Band gaps in crystals that contain antimony, calculated values

This entry gives band gaps for 10 crystals that contain antimony. The values come from PBE0@PBE calculations in GPAW. The calculations use structures relaxed beforehand with PBE+D3(BJ). Mean atomic mass comes from the formula alone, not from the calculations.

```
crystal            band gap (eV)  mean atomic mass (u)
Sb2S3 (C2/m)                2.00                 67.94
Sb2Te3 (Pnma)               1.26                125.26
Bi3SbTe5Se (Pm)             1.05                146.57
Bi2Sb2Te5S (Pm)             1.07                133.15
Sb7AsS12 (Pm)               2.24                 65.60
SbSeI (Pnma)                2.58                109.21
AgSbH4O4 (P2/m)             2.61                 29.77
SbAsO4 (P2_1/m)             5.12                 43.45
Sb2AsPO8 (Pm)               5.01                 39.78
Sb2S2IBr (Pmn2_1)           3.04                 85.74
```

There is a tendency here. Crystals with a higher mean atomic mass usually have a smaller band gap. SbSeI goes against this: its mean atomic mass is higher than that of Sb2S3 (109.21 u against 67.94 u), yet its band gap is larger (2.58 eV against 2.00 eV). Split the table by whether the crystals contain oxygen. The 3 that do have a mean band gap of 4.25 eV. The others average 1.89 eV.